## A look at the minimum direct gap and mean nearest-neighbour distance of films that contain zinc

The table below lists the minimum direct gap and mean nearest-neighbour distance of 13 films that contain zinc. I calculated all values with LDA in VASP 6.6.1.

| crystal | crystal structure | film | minimum direct gap (eV) | mean nearest-neighbour distance (Å) |
|---|---|---|---|---|
| ZnS(11-20) | R3m | 3.7 Å | 3.0 | 2.22 |
| Li3Zn2SbO6(010) | C2/m | 9.0 Å | 2.6 | 1.98 |
| MgZn2S3(010) | Cm | 5.7 Å | 2.5 | 2.27 |
| MgZn4S5(11-20) | R3m | 5.7 Å | 2.5 | 2.26 |
| ZnSnO3(001) | C2/m | 5.8 Å | 2.2 | 1.92 |
| MgZn2SeS2(010) | – | 12 Å, Se at the surface | 2.1 | 2.31 |
| ZnTe(110) | zinc blende | 6.4 Å | 1.8 | 2.56 |
| MgZn2O3(11-20) | P3m1 | 9.6 Å | 1.7 | 1.90 |
| Zn2CdTe3(11-20) | P3m1 | 8.7 Å | 1.6 | 2.60 |
| CaZn2Sb2(11-20) | P-3m1 | 4.4 Å | 1.5 | 2.70 |
| Mg3ZnS4(110) | P4/mmm | 12.7 Å | 1.5 | 2.48 |
| ZnCd2Hg3Te6(010) | Cm | 6.7 Å | 1.4 | 2.69 |
| HgZnTe2(11-20) | R3m | 6.6 Å | 1.1 | 2.62 |

CaZn2Sb2(11-20) has the largest mean nearest-neighbour distance here (2.70 Å), while MgZn2O3(11-20) sits at the other end with 1.90 Å. The minimum direct gap and the mean nearest-neighbour distance largely move against each other: the larger the one, the smaller the other, as a rule. The tendency does not hold for MgZn2S3(010) compared with MgZn2O3(11-20). Although the minimum direct gap of MgZn2S3(010) is larger (2.5 eV against 1.7 eV), its mean nearest-neighbour distance, 2.27 Å, is larger than the 1.90 Å of MgZn2O3(11-20).